### Table of maximum atomic spin moment and maximum gap near the Fermi level for point defects in crystals that contain zirconium

This table holds calculated values, not measured ones: the maximum atomic spin moment and maximum gap near the Fermi level of 11 point defects in crystals that contain zirconium, obtained with mBJ in VASP. Before these calculations, I relaxed the crystal structures with r2SCAN.

| crystal | crystal structure | defect | max. spin moment of an atom (μB) | max. gap near the Fermi level (eV) |
|---|---|---|---|---|
| ZrHf3O8 | Amm2 | Ta-doped, cell of 24 atoms | 0.797 | 4.167 |
| ZrHfO4 | Pc | La-doped, cell of 24 atoms | 0.695 | 2.805 |
| Sr2ZrSnO6 | I4/m | 8.33% N | 0.692 | 3.134 |
| Ba2ZrSnO6 | P4/mmm | 8.33% N | 0.679 | 2.414 |
| Sr2ZrTiO6 | I4/m | 4.17% N | 0.673 | 2.097 |
| Zr3TiO8 | P-43m | 12.5% N | 0.599 | 2.749 |
| ZrO2 | P4_2/nmc | Na-doped, cell of 24 atoms | 0.493 | 3.206 |
| Zr3Si3N8 | R3 | N interstitial, cell of 29 atoms | 0.161 | 2.961 |
| Zr3SiO8 | Cmmm | Bi-doped, cell of 24 atoms | 0.142 | 1.857 |
| ZrGeO4 | P4/nbm | F interstitial, cell of 25 atoms | 0.096 | 4.755 |
| Zr3HfO8 | P-4m2 | 8.33% Y | 0.091 | 5.064 |

As far as this table goes, the maximum atomic spin moment does not follow the maximum gap near the Fermi level in any recognisable way. Of all the crystals here, Zr3HfO8 with 8.33% Y has the largest maximum gap near the Fermi level (5.064 eV), while Bi-doped Zr3SiO8 has the smallest (1.857 eV).